### Calculated formation energy, band gap and lattice parameter a of crystals of space group P-43m that contain selenium

For 12 crystals of space group P-43m that contain selenium we tabulate the formation energy, band gap and lattice parameter a. These are computed results, obtained with r2SCAN using GPAW 26.7.0. We include the mean atomic mass for comparison, but it is derived from the formula rather than from the calculations.

| crystal | formation energy (eV/atom) | mean atomic mass (u) | band gap (eV) | a (Å) |
|---|---|---|---|---|
| Zr3HfSe8 | -1.2865 | 90.33 | 0.8 | 6.59 |
| Mg4TeSe3 | -1.3495 | 57.72 | 2.7 | 6.08 |
| BaNa3LuSe4 | -1.4248 | 77.46 | 2.9 | 6.69 |
| NaLi3TiSe4 | -1.3674 | 45.28 | 2.5 | 6.17 |
| NaTiCu3Se4 | -0.7995 | 64.15 | 1.6 | 5.87 |
| Rb4TiSe4 | -1.4062 | 78.40 | 2.5 | 6.89 |
| Hg3PbSe4 | -0.2919 | 140.61 | 0.5 | 6.36 |
| Be4TeSe3 | -0.7908 | 50.07 | 2.5 | 5.30 |
| Cs4TiSe4 | -1.4412 | 99.49 | 2.5 | 7.19 |
| Be4Te3Se | -0.5625 | 62.23 | 2.4 | 5.54 |
| VCu3Se4 | -0.5781 | 69.68 | 1.0 | 5.60 |
| TaCu3Se4 | -0.6041 | 85.93 | 1.8 | 5.68 |

- As a general trend, a crystal with a higher formation energy tends to have a smaller lattice parameter a.
- One case running against this is Hg3PbSe4, whose formation energy (-0.2919 eV/atom) exceeds that of Be4TeSe3 (-0.7908 eV/atom) while its lattice parameter a (6.36 Å) is larger than that of Be4TeSe3 (5.30 Å).
- A further exception is Zr3HfSe8, which has a higher formation energy than NaLi3TiSe4 (-1.2865 eV/atom compared with -1.3674 eV/atom) but a larger lattice parameter a (6.59 Å compared with 6.17 Å).